Sheets that contain sulfur: minimum direct gap, effective electron mass and energy above the bulk

This memo reports minimum direct gap, effective electron mass and energy above the bulk for 11 sheets that contain sulfur. All values come from r2SCAN+rVV10 calculations in VASP.

| crystal | form | minimum direct gap (eV) | electron mass (mₑ) | energy above the bulk (J/m²) |
|---|---|---|---|---|
| W2TeS3 | 2 layers | 0.86 | 0.45 | 0.420 |
| SnSeS | 2 layers | 1.52 | 0.34 | 0.283 |
| GaInS2 | 2 layers | 2.05 | 0.22 | 0.259 |
| WSeS | 2 layers | 1.22 | 0.33 | 0.417 |
| ScBiTe2S | single layer | 1.15 | 0.17 | 0.440 |
| Sn2SeS | 3 layers | 1.37 | 0.97 | 0.522 |
| PtSn2Se3S3 | single layer | 1.53 | 1.00 | 0.287 |
| Ge5Sn3Se4S4 | 2 layers | 0.88 | 0.32 | 0.522 |
| GeSn2Se3S3 | single layer | 0.88 | 0.34 | 0.275 |
| MgSnP2S6 | single layer | 2.64 | 0.67 | 0.233 |
| Sn2SeS3 | single layer | 1.51 | 0.35 | 0.260 |

- MgSnP2S6 tops the table in minimum direct gap with 2.64 eV. W2TeS3 sits at the bottom with 0.86 eV.
- In general, where the energy above the bulk is higher, the minimum direct gap is smaller.
- The trend fails for Sn2SeS against GeSn2Se3S3: Sn2SeS leads in energy above the bulk (0.522 J/m² against 0.275 J/m²), but its minimum direct gap is larger (1.37 eV against 0.88 eV).